### Table of lattice parameter a and effective electron mass for crystals of space group I-4

Listed below are 6 crystals of space group I-4 and their lattice parameter a and effective electron mass, each computed in VASP with SOGGA.

| crystal | a (Å) | electron mass (mₑ) |
|---|---|---|
| NaGa2AgTe4 | 6.5548 | 0.10 |
| NaGa2AgSe4 | 6.1874 | 0.12 |
| LaYV2O8 | 5.0801 | 1.98 |
| Al4SeC2S | 5.0888 | 0.30 |
| In4SeC2S | 5.5930 | 0.06 |
| CaMgGaAgSe4 | 6.1057 | 0.16 |

The lattice parameters a roughly run against the effective electron masses, with the smaller lattice parameters a found mostly among the crystals of larger effective electron mass. A counterexample is NaGa2AgSe4, whose effective electron mass (0.12 mₑ) is larger than that of In4SeC2S (0.06 mₑ) but whose lattice parameter a (6.1874 Å) is larger than the value for In4SeC2S (5.5930 Å). The mean lattice parameter a is 6.2826 Å among the 3 crystals that contain gallium and 5.2540 Å among those that do not.